Calculations with r2SCAN in VASP 6.6.1 give the distance to the site's neighbours and substitution energy of the 8 tin-doped crystals listed below.

\begin{tabular}{lrrrr}
\hline
crystal & crystal structure & defect & mean distance to neighbours (Å) & substitution energy (eV) \\
\hline
GaInTe2 & R-3m & Sn-doped, cell of 28 atoms & 3.093 & 0.073 \\
Ga3SbAs2 & P3m1 & Sn-doped, cell of 24 atoms & 2.583 & 0.741 \\
CaPd2Ge2 & I4/mmm & Sn-doped, cell of 25 atoms & 2.665 & 0.248 \\
Cr2O3 & R-3c & Sn-doped, cell of 40 atoms & 2.064 & 3.762 \\
GaCd2AgTe4 & I-42m & Sn-doped, cell of 32 atoms & 2.910 & 1.166 \\
Bi3SbTe6 & – & Sn-doped, sheet, cell of 20 atoms & 3.100 & 0.387 \\
HfH2 & I4/mmm & Sn-doped, cell of 48 atoms & 2.390 & 4.532 \\
NbAlRu2 & Heusler & Sn-doped, cell of 32 atoms & 2.720 & 1.765 \\
\hline
\end{tabular}

Sn-doped Bi3SbTe6 has the largest distance to the site's neighbours in the table, 3.100 Å, and Sn-doped Cr2O3 has the smallest, at 2.064 Å. As a rule, though not without exceptions, a larger distance to the site's neighbours goes with a lower substitution energy in this table. The tendency does not hold for Sn-doped GaCd2AgTe4 and Sn-doped CaPd2Ge2. The distance to the site's neighbours of Sn-doped GaCd2AgTe4 is larger (2.910 Å against 2.665 Å), but its substitution energy is higher (1.166 eV against 0.248 eV). The defects are neutral, and their energies refer to atoms exchanged with the pure elements.